PBE calculations in the unnamed plane-wave code supply the mean nearest-neighbour distance and maximum atomic spin moment for the 9 crystals of space group P4/nmm of this table.

| crystal | mean nearest-neighbour distance (Å) | max. spin moment of an atom (μB) |
|---|---|---|
| CoPt | 2.56 | 1.9 |
| CeMgBiSb | 3.14 | 1.1 |
| LiLaVO4 | 2.02 | 0.5 |
| TiCo | 2.51 | 1.3 |
| NaGdInHg | 3.22 | 7.0 |
| SmSbTe | 3.16 | 5.5 |
| TmCuAs2 | 2.69 | 1.4 |
| NaEuInHg | 3.31 | 6.8 |
| PrSbTe | 3.17 | 2.0 |

Crystals with a larger maximum atomic spin moment tend to have a larger mean nearest-neighbour distance, though not in every case. Compared with CeMgBiSb, CoPt has the larger maximum atomic spin moment (1.9 μB against 1.1 μB) and still the smaller mean nearest-neighbour distance (2.56 Å against 3.14 Å). The largest mean nearest-neighbour distance is found for NaEuInHg and the smallest for LiLaVO4, with 3.31 Å and 2.02 Å.